Using Quantum ESPRESSO and rev-vdW-DF2, the elastic constant C11 and elastic constant C12 were calculated for 7 crystals that contain bromine. The results are tabulated below. Unlike the other columns, the mean atomic mass is obtained from the formula rather than from the calculations.

| crystal | structure | C11 (GPa) | C12 (GPa) | mean atomic mass (u) |
|---|---|---|---|---|
| AuBr | P4_2/ncm | 28.1 | 19 | 138.4 |
| PbIBr | P3m1 | 28.8 | 9 | 138.0 |
| BaIBr | P3m1 | 28.0 | 10 | 114.7 |
| SnIBr | P3m1 | 31.4 | 10 | 108.5 |
| La2GeBr2 | R-3m | 67.1 | 19 | 102.1 |
| SnBr4 | P-43m | 10.1 | 4 | 87.7 |
| PBr3 | P6_3 | 14.4 | 3 | 67.7 |

A higher elastic constant C12 usually goes with a higher elastic constant C11 in this table. AuBr and SnIBr run counter to this tendency. AuBr has the higher elastic constant C12 of the two, 19 GPa against 10 GPa, but a lower elastic constant C11, 28.1 GPa against 31.4 GPa.